**Minimum direct gaps for crystals of space group P4/mmm that contain oxygen**

Calculations with G0W0@r2SCAN in VASP 6.6.1 supplied the minimum direct gaps shown here for 14 crystals of space group P4/mmm that contain oxygen. Structures used here were relaxed beforehand with r2SCAN. Unlike the other columns, the mean atomic mass comes directly from the formula, not from calculation.

```
crystal	mean atomic mass (u)	minimum direct gap (eV)
Mg2ZrTiO6	28	2.171
ZrHfPb2O6	78	2.961
HfTiPb2O6	74	3.052
K2TaNbO6	45	3.177
HfSnPb2O6	81	3.187
BaZrAl2O6	38	3.610
Ba2ZrTiO6	51	3.615
Ba2HfTiO6	60	3.628
SrCaSn2O6	46	3.790
Ca2ZrTiO6	32	3.949
Sr2ZrTiO6	41	3.997
BaHfAl2O6	47	4.225
Ba2ZrHfO6	64	5.194
SrCaZr2O6	41	5.305
```

At 5.305 eV, the minimum direct gap of SrCaZr2O6 is the largest listed. Mg2ZrTiO6 sits at the other end with 2.171 eV. No clear relation between minimum direct gap and mean atomic mass appears in this table. Of the entries, 3 contain strontium. Their mean minimum direct gap is 4.364 eV, against 3.524 eV for the remainder. Similar minimum direct gap need not mean similar mean atomic mass: K2TaNbO6 (3.177 eV, 45 u) and HfSnPb2O6 (3.187 eV, 81 u) show this. For Mg2ZrTiO6 2.171 eV, Ca2ZrTiO6 3.949 eV, Sr2ZrTiO6 3.997 eV, Ba2ZrTiO6 3.615 eV, where one element moves down its group, the minimum direct gap does not move consistently one way.